### Table of volume per atom and longitudinal speed of sound for crystals of four elements

Calculated values of volume per atom and longitudinal speed of sound are given below for 12 crystals of four elements. All calculations were performed with MACE-MPA-0 in MACE 0.3.16.

```
crystal	volume per atom (Å³)	longitudinal speed of sound (km/s)
NiCu3Ag2Sn2 (Pm)	15.8	3.7
HfVCrN3 (I4mm)	10.1	6.1
AlWMoC (P3m1)	13.1	5.8
HfW3Si3Ge (Pm)	15.2	4.9
ScInB2O6 (R-3)	10.6	7.5
Al4B2As5P (Cm)	19.7	5.7
ZrTiCrN3 (Imm2)	10.2	7.4
GaIn5As3P3 (Cm)	27.1	4.4
NiCu2Ag3Sn2 (Pmm2)	16.8	3.5
HfTi2CN2 (I4mm)	10.6	7.9
ZnCu2GeTe4 (Aem2)	28.4	3.4
SiGeS3O (P1)	22.4	4.2
```

The volume per atom is largest for ZnCu2GeTe4 and smallest for HfVCrN3, with values of 28.4 Å³ and 10.1 Å³ respectively. Where the volume per atom is larger, the longitudinal speed of sound is usually lower. One exception is given by GaIn5As3P3 and NiCu2Ag3Sn2, with values of volume per atom of 27.1 Å³ and 16.8 Å³ and values of longitudinal speed of sound of 4.4 km/s and 3.5 km/s. Here the crystal with the larger volume per atom, GaIn5As3P3, has the higher longitudinal speed of sound. The mean volume per atom is 10.3 Å³ for the 3 crystals that contain nitrogen and 18.8 Å³ for all others.